Calculated maximum atomic spin moment, density of states near the Fermi level, degree of spin polarisation near the Fermi level and Fermi velocity for crystals of two elements

Calculations with rVV10 in VASP gave maximum atomic spin moment, density of states near the Fermi level, degree of spin polarisation near the Fermi level and Fermi velocity for 6 crystals of two elements, as tabulated below. Crystal structures were relaxed beforehand with PBEsol.

<table>
<tr><th>crystal</th><th>max. spin moment of an atom (μB)</th><th>DOS within 0.2 eV of the Fermi level (states/eV per atom)</th><th>degree of spin polarisation (%)</th><th>mean Fermi velocity (×10⁵ m/s)</th></tr>
<tr><td>Fe3Ni (Cu3Au type)</td><td>1.79</td><td>1.5</td><td>19.71</td><td>2.4</td></tr>
<tr><td>FeNi (P4/mmm)</td><td>2.48</td><td>0.6</td><td>22.55</td><td>4.5</td></tr>
<tr><td>FeW3 (Fm-3m)</td><td>1.72</td><td>0.6</td><td>29.05</td><td>3.2</td></tr>
<tr><td>MnAl (P4/mmm)</td><td>2.19</td><td>0.6</td><td>37.58</td><td>4.6</td></tr>
<tr><td>Fe3Pd (Fm-3m)</td><td>2.80</td><td>1.0</td><td>69.54</td><td>2.3</td></tr>
<tr><td>CoNi2 (P-3m1)</td><td>1.65</td><td>1.2</td><td>73.35</td><td>3.1</td></tr>
</table>

The table shows a tendency for Fermi velocity to be lower where density of states near the Fermi level is higher. Fe3Ni and Fe3Pd run against this tendency. Fe3Ni has the higher density of states near the Fermi level, 1.5 states/eV per atom against 1.0 states/eV per atom, yet its Fermi velocity is higher: 2.4 ×10⁵ m/s against 2.3 ×10⁵ m/s. Of all entries, MnAl shows the highest Fermi velocity and Fe3Pd the lowest: 4.6 ×10⁵ m/s against 2.3 ×10⁵ m/s.